For 17 point defects in crystals that contain iron, the table gives the maximum atomic spin moment and density of states near the Fermi level. These are calculated values, obtained with PBE in GPAW. The crystal structures used here had been relaxed beforehand with PBEsol.

| crystal | crystal structure | defect | max. spin moment of an atom (μB) | DOS within 0.4 eV of the Fermi level (states/eV per atom) |
|---|---|---|---|---|
| Fe2CoNiB4 | Pm | 25% Cu | 0.000 | 0.450 |
| LiFeAs | P4/nmm | Li vacancy, cell of 23 atoms | 0.826 | 0.624 |
| FeNiPdPt | Pmmm | 25% Co | 3.025 | 0.823 |
| Fe5CuSe6 | P-3m1 | 16.7% P | 1.232 | 0.832 |
| Fe3Sn | Fm-3m | Fe-on-Sn antisite, cell of 32 atoms | 2.546 | 0.868 |
| Fe2Co3Ni3 | P-4m2 | 16.7% Al | 2.698 | 0.885 |
| Fe7Co | Im-3m | Co vacancy, cell of 31 atoms | 2.333 | 0.912 |
| Fe3Ni2 | P4/mmm | 16.7% Co | 2.511 | 0.916 |
| Fe2B | I4/mcm | 25% Mn | 1.687 | 0.940 |
| Fe | bcc | Ru-doped, cell of 32 atoms | 2.217 | 0.943 |
| AlInFe6C2 | Fm-3m | 8.33% Hf | 1.704 | 0.960 |
| AlFe3 | Fm-3m | Si-doped, cell of 32 atoms | 2.343 | 0.976 |
| FeNi3 | Cmmm | 16.7% Cu | 2.660 | 0.976 |
| FeCo4Ni | P3m1 | 25% Ga, +1% biaxial strain in the (0001) plane | 2.325 | 0.982 |
| YScFe4 | F-43m | Y vacancy, cell of 23 atoms | 1.823 | 1.015 |
| Mn3Fe3Si2 | P-6m2 | 25% Ga | 1.497 | 1.034 |
| TaFe2 | cubic Laves | Fe-on-Ta antisite, cell of 24 atoms | 2.336 | 1.216 |

Knowing the maximum atomic spin moment of a crystal in this table tells us little about its density of states near the Fermi level. Of all the crystals in the table, the Fe-on-Ta antisite in TaFe2 has the highest density of states near the Fermi level, 1.216 states/eV per atom, and Fe2CoNiB4 with 25% Cu the lowest, 0.450 states/eV per atom.